I ran r2SCAN calculations in Quantum ESPRESSO for 7 crystals of two elements and collected their Fermi velocity and net spin moment per atom in the table below. The geometries come from an earlier relaxation with PBE.

\begin{tabular}{lrrr}
\hline
crystal & structure & mean Fermi velocity (×10⁵ m/s) & net moment per atom (μB) \\
\hline
TiS & zinc blende & 2.1 & 0.763 \\
FeNi & P4/mmm & 5.3 & 1.789 \\
FeB & Cmcm & 4.0 & 1.028 \\
VSi & zinc blende & 1.5 & 0.500 \\
FeSi & zinc blende & 4.9 & 1.135 \\
MnAl & P4/mmm & 4.5 & 1.541 \\
TiCo & CsCl type & 4.3 & 0.426 \\
\hline
\end{tabular}

No crystal in the table exceeds FeNi in net spin moment per atom (1.789 μB), and none falls below TiCo (0.426 μB). Sorting the table by net spin moment per atom puts most crystals in a similar order by Fermi velocity, so a larger net spin moment per atom usually means a higher Fermi velocity.

I find that TiS and TiCo break the tendency. TiS has the larger net spin moment per atom (0.763 μB to 0.426 μB), while its Fermi velocity, 2.1 ×10⁵ m/s, is lower than that of TiCo, 4.3 ×10⁵ m/s. The 3 crystals that contain iron have a mean net spin moment per atom of 1.317 μB. For the others the mean is 0.807 μB.